**Calculated shear modulus and minimum optical phonon frequency of crystals of four elements**

For each of 8 crystals of four elements, the table shows the shear modulus and minimum optical phonon frequency. These figures were computed with PBE, using GPAW.

```
crystal      structure  shear modulus (GPa)  min. optical phonon at Γ (cm⁻¹)
K2Pb2SbP          P3m1                 11.2                             26.4
Cd4Te2SeS           Pm                 14.2                             27.3
ZnBeCdTe3         P3m1                 21.0                             32.2
AlInBAs3          P3m1                 35.2                             46.3
Li3PSe2S2         Fmm2                 11.8                             70.8
Zn3Be3Se2S4         Cm                 41.7                             89.8
LiScCoH5        P4/nmm                 37.2                            132.7
TaNbAl2Fe4        R-3m                134.3                            139.3
```

- Crystals with a higher shear modulus tend to have a higher minimum optical phonon frequency as well.
- Compare ZnBeCdTe3 with Li3PSe2S2. With 21.0 GPa against 11.8 GPa, ZnBeCdTe3 has the higher shear modulus. Its minimum optical phonon frequency, however, is lower, at 32.2 cm⁻¹ against 70.8 cm⁻¹.
- TaNbAl2Fe4 has the highest minimum optical phonon frequency in the table, 139.3 cm⁻¹. The lowest minimum optical phonon frequency belongs to K2Pb2SbP, at 26.4 cm⁻¹.